### Results for crystals that contain molybdenum: mean nearest-neighbour distance and density

For 19 crystals that contain molybdenum, the mean nearest-neighbour distance and density were calculated with CHGNet 0.3.0, using the chgnet package. The results are collected in the following table. The mean atomic mass listed in the table followed from the formula alone, not from the calculations.

\begin{tabular}{lrrr}
\hline
crystal & mean atomic mass (u) & mean nearest-neighbour distance (Å) & density (g/cm³) \\
\hline
TaW3Mo2 (Cm) & 154.06 & 2.7264 & 15.6 \\
NbW2Mo (Cmm2) & 139.13 & 2.7497 & 13.9 \\
W4MoN5 (Cm) & 90.13 & 2.1911 & 14.4 \\
W2MoN3 (I4/mmm) & 84.28 & 2.1387 & 13.2 \\
Mo3Si (Pm-3n) & 78.98 & 2.5360 & 8.8 \\
W2MoSi6 (C2/m) & 70.24 & 2.6246 & 8.5 \\
WMoSi4 (Cmme) & 65.36 & 2.6251 & 8.0 \\
TaWMo2Si8 (I-4m2) & 65.11 & 2.6214 & 7.8 \\
MoP (I4\_1md) & 63.46 & 2.4631 & 7.2 \\
MoN (P6\_3/mmc) & 54.98 & 2.1835 & 8.9 \\
MoC (WC type) & 53.98 & 2.1996 & 8.6 \\
ZrMoC2 (R-3m) & 52.80 & 2.2376 & 7.5 \\
W3MoO12 (Pmmm) & 52.47 & 1.9284 & 6.1 \\
CrMoSi2 (P2\_1) & 51.03 & 2.4408 & 6.3 \\
WMoO6 (Fm-3m) & 46.97 & 1.9239 & 5.4 \\
ZrHfTiMoO8 (P2) & 45.13 & 2.0044 & 5.5 \\
ZrTi2MoN4 (R3m) & 42.37 & 2.1587 & 6.8 \\
HfTi2MoO8 (Cmmm) & 41.51 & 1.9950 & 6.0 \\
NbMoO5 (Amm2) & 38.41 & 1.9328 & 4.5 \\
\hline
\end{tabular}

Of all the crystals listed, NbW2Mo had the largest mean nearest-neighbour distance and WMoO6 the smallest. Crystals with a higher mean atomic mass tended to have a larger mean nearest-neighbour distance as well. An exception was found in W2MoN3 and CrMoSi2. Although the mean atomic mass was higher for W2MoN3 (84.28 u) than for CrMoSi2 (51.03 u), the mean nearest-neighbour distance of W2MoN3 was smaller: 2.1387 Å against 2.4408 Å. It should be kept in mind that some of these crystals existed only on paper, and calculations of this kind did not establish whether each could be made.